This log entry collects the electron affinity, band gap and ionisation energy of 13 films that contain oxygen, calculated at the LDA level in SIESTA. No relaxation was part of these runs. The structures had already been relaxed with PBEsol.

| crystal | crystal structure | film | electron affinity (eV) | band gap (eV) | ionisation energy (eV) |
|---|---|---|---|---|---|
| AlNO4(100) | P2_1 | 7.8 Å | 6.14 | 2.066 | 8.207 |
| NbVO5(010) | Cm | 3.7 Å | 4.87 | 2.159 | 7.025 |
| MgZn3O4(010) | Cm | 8.1 Å | 4.32 | 1.867 | 6.185 |
| Y2Si2O7(110) | C2/m | 5.4 Å | 2.61 | 3.705 | 6.314 |
| GeO2(100) | rutile | 13.3 Å | 6.70 | 1.724 | 8.428 |
| WO3(100) | P4/ncc | 13.2 Å | 7.70 | 0.983 | 8.684 |
| TiGeO4(010) | Cmmm | 12.9 Å | 6.71 | 1.229 | 7.944 |
| TaNO(110) | C2/m | 11.1 Å | 4.56 | 2.053 | 6.615 |
| Mg3Zn2O5(100) | C2/m | 4.3 Å | 4.07 | 0.206 | 4.272 |
| HfO2(100) | Pca2_1 | 10.4 Å | 3.38 | 3.990 | 7.371 |
| Al2O3(001) | C2/m | 16.4 Å | 4.13 | 2.838 | 6.973 |
| ZrHfO4(010) | P2_1/m | 7.1 Å | 2.63 | 3.411 | 6.040 |
| TaAlO4(100) | C2/m | 5.8 Å | 3.69 | 4.192 | 7.883 |

On the whole, band gap and electron affinity move in opposite directions. Where the band gap is larger, the electron affinity is mostly smaller. An exception is AlNO4(100) against Mg3Zn2O5(100). Its band gap is larger (2.066 eV against 0.206 eV), yet its electron affinity is larger (6.14 eV against 4.07 eV). Of all entries, WO3(100) comes out with the largest electron affinity (7.70 eV) and Y2Si2O7(110) with the smallest electron affinity (2.61 eV).